The table below lists change in volume per atom and distance to the site's neighbours for 6 point defects in crystals that contain indium, all calculated with r2SCAN in the unnamed code.

| crystal | crystal structure | defect | change in volume (%) | mean distance to neighbours (Å) |
|---|---|---|---|---|
| Sc3InN | Pm-3m | 25% Pb | 0.21 | 3.17 |
| Sc6InCd | P-6m2 | Zn-doped, cell of 48 atoms | -0.73 | 3.13 |
| LiInTe2 | I-42d | Pb-doped, cell of 32 atoms | 4.28 | 3.12 |
| AlIn2AsP2 | P3m1 | Ge-doped, cell of 24 atoms | -0.07 | 2.59 |
| In7Sb3As4 | C2 | Ga-doped, cell of 28 atoms | -1.56 | 2.55 |
| InP | zinc blende | Co-doped, cell of 32 atoms | -2.37 | 2.30 |

Of all the crystals listed, Pb-doped LiInTe2 has the largest change in volume per atom (4.28 %) and Co-doped InP the smallest (-2.37 %). In most cases a larger distance to the site's neighbours goes along with a larger change in volume per atom.

Sc3InN with 25% Pb goes against this: its distance to the site's neighbours is larger than that of Pb-doped LiInTe2 (3.17 Å against 3.12 Å), yet its change in volume per atom is smaller (0.21 % against 4.28 %). Look at Zn-doped Sc6InCd and Pb-doped LiInTe2: with distance to the site's neighbours at 3.13 Å and 3.12 Å they are close, yet the change in volume per atom is -0.73 % for one and 4.28 % for the other.